## Crystals that contain caesium: shear modulus and transverse speed of sound

The following table collects shear modulus and transverse speed of sound for 11 crystals that contain caesium. These are calculated values, obtained with MACE-MPA-0 using MACE.

| crystal | structure | shear modulus (GPa) | transverse speed of sound (km/s) |
|---|---|---|---|
| Cs2TaNbO6 | Fm-3m | 106.4 | 3.816 |
| CsRb5Au2Ge8 | Pmm2 | 8.8 | 1.386 |
| CsBi2 | cubic Laves | 11.8 | 1.231 |
| Cs2NaLiSiO4 | P1 | 13.1 | 1.824 |
| CsSe2O6 | Fd-3m | 66.8 | 3.605 |
| Cs2MoCl6 | Fm-3m | 3.4 | 1.059 |
| CsRb5Br2O2 | I4/mmm | 10.9 | 1.758 |
| CsGeI2Br | P4/mmm | 11.5 | 1.626 |
| CsNa2Sb | Heusler | 5.1 | 1.163 |
| CsNdNi4As4 | C2/m | 20.2 | 1.718 |
| CsSnPbCl5 | Fmmm | 5.4 | 1.167 |

Among the crystals in the table, Cs2TaNbO6 has the highest transverse speed of sound (3.816 km/s), and Cs2MoCl6 has the lowest transverse speed of sound (1.059 km/s). If we compare the shear modulus with the transverse speed of sound, we see a general tendency for a higher shear modulus to come with a higher transverse speed of sound. The tendency is not without exceptions. Compare CsBi2 with CsRb5Br2O2: the shear modulus of CsBi2, 11.8 GPa, is higher than the 10.9 GPa of CsRb5Br2O2, and yet the transverse speed of sound of CsBi2, 1.231 km/s, is lower than that of CsRb5Br2O2, 1.758 km/s. The mean transverse speed of sound is 2.751 km/s for the 4 crystals that contain oxygen, and 1.336 km/s for those that do not.

Whether all of these crystals can be made is a question that calculations of this kind leave open, and some of them exist only on paper.